The table collects the calculated defect formation energy, outward shift of the neighbours and maximum shift of a host atom of 12 arsenic vacancies, obtained with SevenNet-l3i5 as implemented in SevenNet 0.13.0.

```
crystal       crystal structure                                                defect  defect formation energy (eV)  mean outward shift of neighbours (Å)  max. shift of a host atom (Å)
AlGa2As3                   P3m1  As vacancy (next to 1 Al and 3 Ga), cell of 23 atoms                           2.9                                -0.062                           0.07
Ga3AlAs4                   P3m1            As vacancy (site 1 of 4), cell of 31 atoms                           3.3                                 0.000                           0.03
In2AsN                      R3m                          As vacancy, cell of 51 atoms                           0.1                                -0.317                           0.54
Al3AsP2                    P3m1                          As vacancy, cell of 23 atoms                           3.7                                -0.167                           0.23
SrFe2As2                 I4/mmm                          As vacancy, cell of 24 atoms                           2.8                                -0.228                           0.23
In4Sb3As                  P-4m2                          As vacancy, cell of 31 atoms                           1.8                                -0.247                           0.71
ZnSnSbAs                    R3m                          As vacancy, cell of 27 atoms                           1.0                                 0.232                           0.69
AlGaInAs3                  P3m1  As vacancy (next to 1 Al and 3 Ga), cell of 23 atoms                           3.0                                -0.024                           0.08
Cu6Hg3As4S12                 R3            As vacancy (site 2 of 2), cell of 24 atoms                           1.4                                -0.025                           0.24
GaAl3As4                   Amm2           As vacancy (next to 4 Al), cell of 31 atoms                           3.6                                -0.347                           0.44
Mn2Cu2SbAs                 P4mm                          As vacancy, cell of 23 atoms                           1.3                                -0.262                           2.16
MgSiAs2                   I-42d                          As vacancy, cell of 31 atoms                           2.2                                -0.366                           0.57
```

Values of the maximum shift of a host atom range from 0.03 Å for the As vacancy in Ga3AlAs4 to 2.16 Å for the As vacancy in Mn2Cu2SbAs. In most cases, the maximum shift of a host atom is smaller where the defect formation energy is higher.

Counter to the trend, the As vacancy in In4Sb3As shows a maximum shift of a host atom of 0.71 Å, which is larger than the 0.54 Å found for the As vacancy in In2AsN, even though the As vacancy in In4Sb3As has the higher defect formation energy (1.8 eV against 0.1 eV). Averaged over the 3 crystals that contain antimony, the maximum shift of a host atom is 1.19 Å. For the other crystals, the average is 0.27 Å. All defects considered are neutral. Their energies are given for atoms exchanged with the pure elements.